The following values are calculated, not measured: density of states near the Fermi level and work function for 6 films with (11-20) faces, obtained with WC in Quantum ESPRESSO. Structural relaxation was carried out separately, with r2SCAN, prior to these calculations.

```
crystal         crystal structure    film  DOS within 0.2 eV of the Fermi level (states/eV per atom)  work function (eV)
MgZr(11-20)                  R-3m  10.6 Å                                                      0.993                3.44
ScTe(11-20)             NiAs type  18.2 Å                                                      0.816                3.45
MgGeSb2(11-20)               P3m1   6.6 Å                                                      0.790                4.87
NbS(11-20)                WC type   6.5 Å                                                      0.681                4.02
In3Pd2(11-20)               P-3m1   9.1 Å                                                      0.399                4.42
SiGe2C(11-20)                P3m1   8.8 Å                                                      0.092                4.61
```

There is a general tendency for the density of states near the Fermi level to be lower in crystals whose work function is larger, with some departures. Compare MgGeSb2(11-20) with In3Pd2(11-20). The work function is 4.87 eV for MgGeSb2(11-20) and 4.42 eV for In3Pd2(11-20), so it is larger for MgGeSb2(11-20), yet the density of states near the Fermi level of MgGeSb2(11-20), 0.790 states/eV per atom, is higher than the 0.399 states/eV per atom of In3Pd2(11-20). The largest work function in the table belongs to MgGeSb2(11-20) (4.87 eV), and the smallest to MgZr(11-20) (3.44 eV).